Sheets that contain silicon, band gap, layer spacing, electron affinity and mean nearest-neighbour distance

For 8 sheets that contain silicon I ran HSE06+D3 calculations in VASP to get the band gap, layer spacing, electron affinity and mean nearest-neighbour distance. The values are in the table.

| crystal | form | band gap (eV) | layer spacing (Å) | electron affinity (eV) | mean nearest-neighbour distance (Å) |
|---|---|---|---|---|---|
| Al2Si4O11 | 2 layers | 6.22 | 9.368 | 1.9 | 1.626 |
| SiSbTe3 | 2 layers | 1.28 | 7.289 | 3.8 | 2.583 |
| SiBiTe3 | 2 layers | 1.65 | 7.359 | 3.8 | 2.599 |
| InSiTe3 | 2 layers | 1.28 | 7.273 | 4.3 | 2.561 |
| SiS | 4 layers | 0.90 | 7.009 | 4.5 | 2.144 |
| ScSiTe3 | 2 layers | 1.28 | 7.319 | 4.5 | 2.551 |
| YSiTe3 | 3 layers | 1.56 | 7.423 | 4.6 | 2.587 |
| SiS2 | parallel, S over S | 2.24 | 6.437 | 4.8 | 2.289 |

I checked whether the layer spacing tracks the mean nearest-neighbour distance, and in this set it does not in any clear way.